## Table of elastic constant C11, bulk modulus and volume per atom for crystals that contain silver

The table holds elastic constant C11, bulk modulus and volume per atom for 13 crystals that contain silver. The values come from MACE-MPA-0 calculations run in MACE.

```
crystal,structure,C11 (GPa),bulk modulus (GPa),volume per atom (Å³)
CoAg,WC type,240,134.54,14.7
NaTaNbAgO6,R3,182,77.38,13.8
MnAlAgPt,F-43m,153,148.64,15.4
Al3CoAg2,P3m1,147,101.99,15.2
Al3NiAg,R3m,133,94.84,15.4
ZrCu2Ag,Heusler,132,113.48,16.1
Ni3Ag3Sn2,P-6m2,132,99.89,16.1
TiAg3,Cu3Au type,95,84.97,17.9
MgAg,CsCl type,71,57.71,18.5
MgCdAg2,Heusler,68,64.18,18.9
BeAg2SnSe4,I-4,63,47.77,25.0
ZnAg2SnS4,I-42m,60,52.06,23.6
AgInTe2,R3m,50,34.31,35.2
```

The highest bulk modulus in the table belongs to MnAlAgPt (148.64 GPa), the lowest to AgInTe2 (34.31 GPa). Where the elastic constant C11 is higher, the bulk modulus is mostly higher too. An exception: NaTaNbAgO6, with elastic constant C11 182 GPa, has a bulk modulus of 77.38 GPa, while ZrCu2Ag, with elastic constant C11 132 GPa, has 113.48 GPa. So NaTaNbAgO6 has the higher elastic constant C11, but its bulk modulus is lower.